This table covers 14 arsenic-doped crystals. For each it gives density of states near the Fermi level and substitution energy, as calculated with LDA using VASP.

| crystal | crystal structure | defect | DOS within 0.4 eV of the Fermi level (states/eV per atom) | substitution energy (eV) |
|---|---|---|---|---|
| Si3Ge4Sn | P3m1 | As-doped, cell of 32 atoms | 0.139 | 0.1 |
| W2Si3Ge | I4_1md | As-doped, cell of 24 atoms | 0.192 | 1.0 |
| BaPtP | P2_13 | As-doped, cell of 48 atoms | 0.395 | 0.4 |
| CoNiSi4 | P4/nmm | As-doped, cell of 48 atoms | 0.190 | 0.9 |
| AgAu2Sn | P-6m2 | As-doped, cell of 32 atoms | 0.447 | 0.6 |
| PdPtSi2 | Pmc2_1 | As-doped, cell of 32 atoms | 0.271 | 1.0 |
| Ta2Si | Ibam | As-doped, −1% biaxial strain in the (100) plane, cell of 24 atoms | 0.597 | 0.9 |
| TaWMo3P5 | P3m1 | As-doped, cell of 40 atoms | 0.406 | 0.9 |
| Si2GeSn | P3m1 | As-doped, cell of 32 atoms | 0.147 | 0.1 |
| MoSiC2 | P3m1 | As-doped, cell of 32 atoms | 0.387 | 0.7 |
| La2Sb | I4/mmm | As-doped, cell of 30 atoms | 1.124 | -0.2 |
| Si5Sn3 | R3m | As-doped, +1.6% biaxial strain in the (0001) plane, cell of 32 atoms | 0.110 | 0.1 |
| MoP | WC type | As-doped, cell of 36 atoms | 0.381 | 1.0 |
| Al5BP2N4 | P3m1 | As-doped, cell of 48 atoms | 0.107 | 0.7 |

In this table, the density of states near the Fermi level does not clearly track the substitution energy. Of these crystals, 3 contain germanium. Their mean density of states near the Fermi level is 0.159 states/eV per atom, against 0.401 states/eV per atom for the others. As-doped La2Sb has the highest density of states near the Fermi level in the table, 1.124 states/eV per atom. As-doped Al5BP2N4 has the lowest density of states near the Fermi level, 0.107 states/eV per atom. Defect energies are for neutral defects. Atoms are taken from or given to the pure elements.